### Table of effective hole mass and formation energy, crystals of four elements

This table covers 10 crystals of four elements. The columns give effective hole mass and formation energy, calculated with PBE+rVV10L in VASP.

```
crystal	structure	hole mass (mₑ)	formation energy (eV/atom)
InBSbP	R3m	0.137	0.13
Pb6Te3SeS2	P31m	0.518	-0.32
WMoTe2Se2	P-6m2	0.636	-0.34
WMoTe2Se2	P3m1	1.170	-0.36
YGaInN3	P3m1	0.682	-0.50
ScGe2SbSe5	P3m1	0.939	-0.65
YAlInN3	P3m1	0.672	-0.80
KMgScN2	P-4m2	1.632	-0.84
Sr2TiPbO6	P4mm	1.504	-2.45
Sr2HfTiO6	P4mm	1.341	-3.32
```

- KMgScN2 has the largest effective hole mass in the table, 1.632 mₑ. The smallest effective hole mass belongs to InBSbP, with 0.137 mₑ.
- A higher formation energy mostly goes with a smaller effective hole mass.
- WMoTe2Se2 (P3m1) and YAlInN3 break the trend. The formation energy is higher for WMoTe2Se2 (P3m1) (-0.36 eV/atom) than for YAlInN3 (-0.80 eV/atom). The effective hole mass is larger for WMoTe2Se2 (P3m1) (1.170 mₑ) than for YAlInN3 (0.672 mₑ).
- KMgScN2 and Sr2HfTiO6 likewise do not follow the tendency. For KMgScN2, the formation energy is -0.84 eV/atom. For Sr2HfTiO6, it is -3.32 eV/atom. The effective hole mass is 1.632 mₑ for KMgScN2 and 1.341 mₑ for Sr2HfTiO6. So KMgScN2 has the higher formation energy, but its effective hole mass is larger.
- The mean effective hole mass is 0.497 mₑ for the 3 crystals that contain indium. It is 1.106 mₑ for the rest.